The table below lists 7 crystals that contain oxygen together with their maximum atomic spin moment and minimum direct gap, all of which were calculated with LDA+U in GPAW. The structures used here were not relaxed with the same method but had been relaxed beforehand with PBEsol.

```
crystal,structure,max. spin moment of an atom (μB),minimum direct gap (eV)
Cr2O3,R-3c,2.8,3.6
MnAl2O4,spinel,4.4,3.2
FeSbO3,R3c,4.1,2.0
MnGa2O4,spinel,4.4,1.8
Li2FeO3,Cmc2_1,3.3,0.9
MnO2,Pnnm,2.9,0.5
MnO2,rutile,2.9,0.2
```

Knowing the minimum direct gap of a crystal in this table tells us little about its maximum atomic spin moment, since the two are not related in any evident way. The two ends of the table in minimum direct gap are Cr2O3, with 3.6 eV, and MnO2 (rutile), with 0.2 eV, the former having the largest minimum direct gap and the latter the smallest minimum direct gap.